**Longitudinal speed of sound, density of states near the Fermi level and Debye temperature across crystals that contain hafnium**

The table below lists the longitudinal speed of sound, density of states near the Fermi level and Debye temperature of 19 crystals that contain hafnium, calculated with PBEsol in VASP 6.6.1.

```json
[
  {"crystal": "Y3HfN4", "structure": "Cmmm", "longitudinal speed of sound (km/s)": 7.1, "DOS within 0.2 eV of the Fermi level (states/eV per atom)": 0.139, "elastic Debye temperature (K)": 604.18},
  {"crystal": "HfC", "structure": "rock salt", "longitudinal speed of sound (km/s)": 6.3, "DOS within 0.2 eV of the Fermi level (states/eV per atom)": 0.144, "elastic Debye temperature (K)": 546.90},
  {"crystal": "Hf2TiC3", "structure": "Immm", "longitudinal speed of sound (km/s)": 6.9, "DOS within 0.2 eV of the Fermi level (states/eV per atom)": 0.147, "elastic Debye temperature (K)": 608.86},
  {"crystal": "HfC", "structure": "NiAs type", "longitudinal speed of sound (km/s)": 5.8, "DOS within 0.2 eV of the Fermi level (states/eV per atom)": 0.230, "elastic Debye temperature (K)": 476.89},
  {"crystal": "Zr2Hf3N5", "structure": "Immm", "longitudinal speed of sound (km/s)": 6.7, "DOS within 0.2 eV of the Fermi level (states/eV per atom)": 0.288, "elastic Debye temperature (K)": 559.83},
  {"crystal": "HfN", "structure": "zinc blende", "longitudinal speed of sound (km/s)": 5.4, "DOS within 0.2 eV of the Fermi level (states/eV per atom)": 0.317, "elastic Debye temperature (K)": 386.08},
  {"crystal": "Hf3VC4", "structure": "Pm-3m", "longitudinal speed of sound (km/s)": 6.7, "DOS within 0.2 eV of the Fermi level (states/eV per atom)": 0.326, "elastic Debye temperature (K)": 594.20},
  {"crystal": "HfTi2N3", "structure": "P-3m1", "longitudinal speed of sound (km/s)": 7.8, "DOS within 0.2 eV of the Fermi level (states/eV per atom)": 0.346, "elastic Debye temperature (K)": 704.36},
  {"crystal": "HfWC", "structure": "P3m1", "longitudinal speed of sound (km/s)": 5.2, "DOS within 0.2 eV of the Fermi level (states/eV per atom)": 0.359, "elastic Debye temperature (K)": 384.47},
  {"crystal": "HfPdRuSi2", "structure": "I-4m2", "longitudinal speed of sound (km/s)": 5.7, "DOS within 0.2 eV of the Fermi level (states/eV per atom)": 0.395, "elastic Debye temperature (K)": 405.89},
  {"crystal": "HfTi4N5", "structure": "Immm", "longitudinal speed of sound (km/s)": 8.5, "DOS within 0.2 eV of the Fermi level (states/eV per atom)": 0.395, "elastic Debye temperature (K)": 776.17},
  {"crystal": "HfNbW2N4", "structure": "P3m1", "longitudinal speed of sound (km/s)": 6.2, "DOS within 0.2 eV of the Fermi level (states/eV per atom)": 0.463, "elastic Debye temperature (K)": 475.20},
  {"crystal": "HfNbN", "structure": "P4/nmm", "longitudinal speed of sound (km/s)": 5.7, "DOS within 0.2 eV of the Fermi level (states/eV per atom)": 0.475, "elastic Debye temperature (K)": 435.92},
  {"crystal": "Hf3VN4", "structure": "P4/mmm", "longitudinal speed of sound (km/s)": 6.4, "DOS within 0.2 eV of the Fermi level (states/eV per atom)": 0.485, "elastic Debye temperature (K)": 540.17},
  {"crystal": "Hf3Pd5", "structure": "P4/mmm", "longitudinal speed of sound (km/s)": 4.4, "DOS within 0.2 eV of the Fermi level (states/eV per atom)": 0.489, "elastic Debye temperature (K)": 271.61},
  {"crystal": "HfAu", "structure": "P4/nmm", "longitudinal speed of sound (km/s)": 3.9, "DOS within 0.2 eV of the Fermi level (states/eV per atom)": 0.491, "elastic Debye temperature (K)": 257.14},
  {"crystal": "HfNi", "structure": "Cmcm", "longitudinal speed of sound (km/s)": 4.1, "DOS within 0.2 eV of the Fermi level (states/eV per atom)": 0.644, "elastic Debye temperature (K)": 222.60},
  {"crystal": "MgHfSi", "structure": "P6_3/mmc", "longitudinal speed of sound (km/s)": 5.0, "DOS within 0.2 eV of the Fermi level (states/eV per atom)": 0.665, "elastic Debye temperature (K)": 354.05},
  {"crystal": "HfWO4", "structure": "Cmmm", "longitudinal speed of sound (km/s)": 6.0, "DOS within 0.2 eV of the Fermi level (states/eV per atom)": 0.712, "elastic Debye temperature (K)": 417.32}
]
```

The table suggests that the longitudinal speed of sound generally follows the Debye temperature: crystals whose Debye temperature is higher mostly have a longitudinal speed of sound that is higher too. Looking closely, HfC (rock salt) and Hf3VN4 do not fit the pattern. The Debye temperature is 546.90 K for HfC (rock salt) and 540.17 K for Hf3VN4, while the longitudinal speed of sound is 6.3 km/s for HfC (rock salt) and 6.4 km/s for Hf3VN4, so the longitudinal speed of sound of HfC (rock salt) is lower. The longitudinal speed of sound ranges from 3.9 km/s for HfAu up to 8.5 km/s for HfTi4N5.